For 10 crystals that contain oxygen, the band gaps were calculated with AM05+U, using VASP. The table collects the results. The crystal structures had been relaxed with PBEsol before these calculations. The mean atomic mass is not a calculated result. It follows directly from the formula.

\begin{tabular}{lrrr}
\hline
crystal & structure & mean atomic mass (u) & band gap (eV) \\
\hline
TaInO4 & P2/c & 60 & 3.63 \\
KLaHfO4 & P4/nmm & 60 & 3.48 \\
LaScFeBiO6 & R3 & 54 & 2.23 \\
ScFeBi2O6 & R3 & 61 & 2.21 \\
CrBiO3 & R3c & 62 & 2.16 \\
Cd2GeSnO6 & R3 & 51 & 0.92 \\
CrWMoTeO12 & P4 & 41 & 0.21 \\
TiNbV2O8 & Pmmm & 31 & 0.00 \\
Sr2TiNbO6 & P4/mmm & 41 & 0.00 \\
Cu2GeSnO6 & R3 & 41 & 0.00 \\
\hline
\end{tabular}

In general, the band gap is larger where the mean atomic mass is higher, though not in every case. Compare CrBiO3 with TaInO4: a higher mean atomic mass for CrBiO3 (62 u against 60 u) comes with a smaller band gap (2.16 eV against 3.63 eV).